## Overview of gap between filled and empty levels and substitution energy for point defects in crystals that contain zirconium

You'll find 7 point defects in crystals that contain zirconium listed below together with their gap between filled and empty levels and substitution energy, each calculated with PBE using CP2K 2026.2.

| crystal | crystal structure | defect | gap between filled and empty levels (eV) | substitution energy (eV) |
|---|---|---|---|---|
| ZrTiPb2O6 | Pmm2 | N-doped, cell of 30 atoms | 0.390 | 4.985 |
| ZrGeTe | P4/nmm | Se-doped, cell of 24 atoms | 0.000 | −0.493 |
| Zr3HfO8 | Amm2 | Sn-doped, cell of 24 atoms | 3.962 | 6.177 |
| ZrSiC2 | P3m1 | Ta-doped, cell of 32 atoms | 0.000 | 0.109 |
| ZrPtGe | half-Heusler | Lu-doped, cell of 24 atoms | 0.000 | 0.490 |
| ZrPtSi | Pnma | Cu-doped, cell of 24 atoms | 0.000 | 1.618 |
| Ba2ZrTiO6 | Fm-3m | Rb-doped, cell of 40 atoms | 0.000 | 4.352 |

The substitution energy ranges from −0.493 eV for Se-doped ZrGeTe up to 6.177 eV for Sn-doped Zr3HfO8. If you compare two crystals, the one with the larger gap between filled and empty levels usually has the higher substitution energy as well. Split the table into the 3 crystals that contain oxygen and the rest, and the mean substitution energy is 5.171 eV in the first group and 0.431 eV in the second.